The table below lists the ionisation energy and electron affinity of 10 films that contain indium, all calculated with PBEsol in VASP.

```json
[
  {"crystal": "ScAlInN3(010)", "crystal structure": "Imm2", "film": "8.9 Å", "ionisation energy (eV)": 4.40, "electron affinity (eV)": 2.8},
  {"crystal": "CsInSe3(010)", "crystal structure": "P2_1/c", "film": "11.8 Å", "ionisation energy (eV)": 4.71, "electron affinity (eV)": 3.1},
  {"crystal": "Sc3In2N5(100)", "crystal structure": "C2/m", "film": "18.6 Å", "ionisation energy (eV)": 3.84, "electron affinity (eV)": 3.6},
  {"crystal": "YAlInN3(11-20)", "crystal structure": "P3m1", "film": "4.8 Å", "ionisation energy (eV)": 3.82, "electron affinity (eV)": 3.7},
  {"crystal": "In3SbAsP(11-20)", "crystal structure": "P3m1", "film": "8.7 Å", "ionisation energy (eV)": 4.86, "electron affinity (eV)": 4.0},
  {"crystal": "GaIn2SbAs2(010)", "crystal structure": "Imm2", "film": "6.4 Å", "ionisation energy (eV)": 4.52, "electron affinity (eV)": 4.4},
  {"crystal": "AlGaIn2P4(010)", "crystal structure": "Cm", "film": "6.0 Å", "ionisation energy (eV)": 5.57, "electron affinity (eV)": 4.5},
  {"crystal": "Ga3In2As5(11-20)", "crystal structure": "R3m", "film": "6.2 Å", "ionisation energy (eV)": 4.99, "electron affinity (eV)": 4.7},
  {"crystal": "Al2InAs2P(100)", "crystal structure": "I-4m2", "film": "6.1 Å", "ionisation energy (eV)": 5.14, "electron affinity (eV)": 5.0},
  {"crystal": "In2O3(110)", "crystal structure": "C2/m", "film": "6.4 Å", "ionisation energy (eV)": 6.78, "electron affinity (eV)": 5.5}
]
```

The electron affinity ranges from 2.8 eV for ScAlInN3(010) up to 5.5 eV for In2O3(110). On the whole, crystals with a larger electron affinity also have a higher ionisation energy, though not every pair follows this. Not all crystals follow this pattern. The electron affinity is larger for YAlInN3(11-20) (3.7 eV) than for ScAlInN3(010) (2.8 eV), whereas the ionisation energy of YAlInN3(11-20) (3.82 eV) is lower than that of ScAlInN3(010) (4.40 eV). If we split the table, the 3 crystals that contain nitrogen come to a mean electron affinity of 3.4 eV, against 4.5 eV for all others.